### Calculated work function, surface energy and density of states near the Fermi level of films with (010) faces that contain silicon

The table below lists the work function, surface energy and density of states near the Fermi level of 11 films with (010) faces that contain silicon, all calculated with PBE in CP2K.

| crystal | crystal structure | film | work function (eV) | surface energy (J/m²) | DOS within 0.2 eV of the Fermi level (states/eV per atom) |
|---|---|---|---|---|---|
| PtSi(010) | Pnma | 3.6 Å | 5.1 | 1.127 | 0.602 |
| W3Si5Ge(010) | Imm2 | 9.8 Å | 5.0 | 2.794 | 0.509 |
| VCoSi(010) | Pnma | 7.0 Å | 4.7 | 3.060 | 1.288 |
| TiPdSi2(010) | Pmc2_1 | 9.6 Å | 4.6 | 1.295 | 0.552 |
| CoPdSi2(010) | P2_1/m | 9.9 Å | 4.6 | 1.733 | 0.400 |
| W3MoSi8(010) | Immm | 11.8 Å | 4.5 | 2.480 | 0.482 |
| YNbSi4(010) | Amm2 | 7.3 Å | 4.5 | 1.544 | 0.582 |
| VW3Si8(010) | Immm | 7.9 Å | 4.5 | 2.410 | 0.683 |
| W2MoSi5Ge(010) | Cm | 6.9 Å | 4.4 | 2.154 | 0.715 |
| VSi(010) | Amm2 | 9.0 Å | 4.1 | 2.071 | 0.639 |
| TiSi(010) | Cmmm | 14.6 Å | 3.6 | 1.178 | 0.676 |

- VCoSi(010) has the highest surface energy in the table, at 3.060 J/m², and PtSi(010) the lowest, at 1.127 J/m².
- In this table, density of states near the Fermi level and surface energy show no clear connection.
- A similar density of states near the Fermi level does not guarantee a similar surface energy. VW3Si8(010) and TiSi(010) are close in density of states near the Fermi level (0.683 states/eV per atom and 0.676 states/eV per atom) yet differ clearly in surface energy (2.410 J/m² and 1.178 J/m²).
- Among the 4 crystals that contain tungsten, the mean surface energy is 2.460 J/m². The remaining crystals average 1.715 J/m².